## Table of distance to the site's neighbours and change in volume per atom for lithium-doped crystals

This table contains calculated distance to the site's neighbours and change in volume per atom for 6 lithium-doped crystals. Method: GFN1-xTB. Code: tblite.

| crystal | crystal structure | defect | mean distance to neighbours (Å) | change in volume (%) |
|---|---|---|---|---|
| TiN | rock salt | Li-doped, cell of 32 atoms | 2.04 | −7.94 |
| Sn | diamond | Li-doped, cell of 32 atoms | 2.51 | −2.76 |
| ZnAg2I4 | Pmn2_1 | Li-doped, cell of 28 atoms | 2.72 | −2.23 |
| Ag4Br3Cl | Pm-3m | Li-doped, cell of 32 atoms | 2.76 | −1.38 |
| Ag | fcc | Li-doped, cell of 27 atoms | 2.96 | −0.87 |
| Ru | hcp | Li-doped, cell of 36 atoms | 2.74 | −0.16 |

The change in volume per atom is largest for Li-doped Ru and smallest for Li-doped TiN, at −0.16 % and −7.94 % respectively. The table shows a broad positive relation between distance to the site's neighbours and change in volume per atom: a larger distance to the site's neighbours usually accompanies a larger change in volume per atom. Counter to this, Li-doped Ag4Br3Cl combines a larger distance to the site's neighbours than Li-doped Ru (2.76 Å against 2.74 Å) with a smaller change in volume per atom (−1.38 % against −0.16 %).